Reading a table of crystals of space group P3m1: elastic constant C11, Poisson's ratio and transverse speed of sound

Consider the following 15 crystals of space group P3m1. Their elastic constant C11, Poisson's ratio and transverse speed of sound were calculated using UPET 0.3.1 at the PET-MAD-S 1.6 level, and the results are given in the table.

| crystal | C11 (GPa) | Poisson's ratio | transverse speed of sound (km/s) |
|---|---|---|---|
| Nb2VCN2 | 512.2 | 0.207 | 5.12 |
| TaNb2Si3C6 | 376.4 | 0.267 | 4.40 |
| Nb5MoAs3C3 | 305.1 | 0.296 | 3.42 |
| TaVN2 | 300.5 | 0.408 | 2.28 |
| Ti3TaAl2N2 | 282.1 | 0.190 | 4.27 |
| Zr2TaSiC4 | 276.8 | 0.310 | 3.41 |
| Ta2Nb5VN8 | 254.8 | 0.417 | 2.22 |
| VGe2B | 144.6 | 0.323 | 2.36 |
| Zn2BeSeS2 | 127.5 | 0.280 | 3.04 |
| PdPtPbSb | 126.5 | 0.368 | 1.53 |
| CuPdSnSb | 120.1 | 0.340 | 1.91 |
| Al3SbP2 | 118.1 | 0.271 | 3.41 |
| Zn2HgS3 | 96.2 | 0.341 | 2.09 |
| AlGa3In2Sb6 | 83.1 | 0.272 | 2.15 |
| Mg4TeSe3 | 67.6 | 0.339 | 2.16 |

The transverse speed of sound and the elastic constant C11 broadly rise together: the crystals with a higher transverse speed of sound are, for the most part, those with a higher elastic constant C11. This does not hold for every pair. Although the transverse speed of sound of Al3SbP2 (3.41 km/s) is higher than that of Ta2Nb5VN8 (2.22 km/s), the elastic constant C11 of Al3SbP2 is lower: 118.1 GPa against 254.8 GPa.

Likewise, Mg4TeSe3 has a higher transverse speed of sound than PdPtPbSb (2.16 km/s and 1.53 km/s respectively), while its elastic constant C11 is lower (67.6 GPa and 126.5 GPa). Splitting the table, the mean elastic constant C11 is 367.6 GPa for the 4 crystals that contain carbon and 156.5 GPa for the remaining ones.